## A table of crystals that contain selenium: mean nearest-neighbour distance, density and formation energy

Using SevenNet-l3i5 in SevenNet 0.13.0, we calculated the mean nearest-neighbour distance, density and formation energy of 12 crystals that contain selenium, and the results are collected in the table below. Unlike the other columns, the mean atomic mass was not calculated but simply read off the chemical formula.

\begin{tabular}{lrrrrr}
\hline
crystal & structure & mean nearest-neighbour distance (Å) & mean atomic mass (u) & density (g/cm³) & formation energy (eV/atom) \\
\hline
Pb6Se5S & P2/m & 3.0752 & 139 & 7.815 & -0.563 \\
GeBi2Te2Se2 & I-4m2 & 2.9221 & 129 & 7.044 & -0.156 \\
Hg3PbTe2Se2 & Pm & 2.7994 & 153 & 6.995 & -0.218 \\
Ag3AsSe3 & R3c & 2.5160 & 91 & 6.057 & -0.099 \\
Sn4TeSe2S & P4/mmm & 2.9559 & 99 & 5.820 & -0.368 \\
GaInSe2 & P2/m & 2.8264 & 86 & 5.811 & -0.405 \\
NbCu3Se4 & P-43m & 2.4692 & 75 & 5.354 & -0.523 \\
Si2GeSnSe8 & Imm2 & 2.4614 & 73 & 5.034 & -0.104 \\
SrCaSn2Se6 & Imm2 & 2.7808 & 84 & 4.917 & -0.861 \\
ZnSe & P4\_2/mnm & 2.4563 & 72 & 4.813 & -0.662 \\
Al5CuSe8 & F-43m & 2.4629 & 59 & 4.589 & -0.771 \\
Li3InSe2 & Cmme & 2.5078 & 49 & 2.668 & -0.699 \\
\hline
\end{tabular}

For mean nearest-neighbour distance, Pb6Se5S sits at the upper end of the table with 3.0752 Å and ZnSe at the lower end with 2.4563 Å. A higher mean atomic mass tends to go with a larger mean nearest-neighbour distance in this table. One pair that breaks the pattern is Hg3PbTe2Se2 and Sn4TeSe2S. Although Hg3PbTe2Se2 has a higher mean atomic mass (153 u, compared with 99 u for Sn4TeSe2S), its mean nearest-neighbour distance is smaller (2.7994 Å, compared with 2.9559 Å). A further exception comes from Si2GeSnSe8 and Li3InSe2. The mean atomic mass of Si2GeSnSe8 is higher, 73 u compared with 49 u, but its mean nearest-neighbour distance of 2.4614 Å is smaller than the 2.5078 Å found for Li3InSe2.